### Young's modulus, volume per atom and transverse speed of sound of crystals that contain scandium, as calculated

Let's start with the table. It holds the Young's modulus, volume per atom and transverse speed of sound of 7 crystals that contain scandium, all computed with PET-OMAD-S in UPET 0.3.1.

```
crystal,structure,Young's modulus (GPa),volume per atom (Å³),transverse speed of sound (km/s)
Sc2Al3GaN6,Cm,369.07,9.5,5.660
Sc4AlInN6,Pmmm,326.14,11.0,5.087
Sc3AlC,Pm-3m,191.68,17.8,5.027
Y2ScAl8InN12,Cm,205.66,12.0,4.368
LuScP2O8,I-4m2,195.76,11.0,3.836
Sc3In,Cu3Au type,97.31,22.1,2.914
ScBiS2,C2/c,54.27,23.8,1.900
```

The Young's modulus spans from 54.27 GPa for ScBiS2 up to 369.07 GPa for Sc2Al3GaN6. If you sort by volume per atom, the Young's modulus tends to drop as you go along. It is a tendency, not a strict rule. Y2ScAl8InN12 and LuScP2O8 go against the trend. Y2ScAl8InN12 has the larger volume per atom of the two (12.0 Å³ versus 11.0 Å³), but its Young's modulus of 205.66 GPa is higher than the 195.76 GPa we get for LuScP2O8. For the 3 crystals that contain nitrogen, the Young's modulus averages 300.29 GPa, compared with 134.75 GPa for the remaining ones.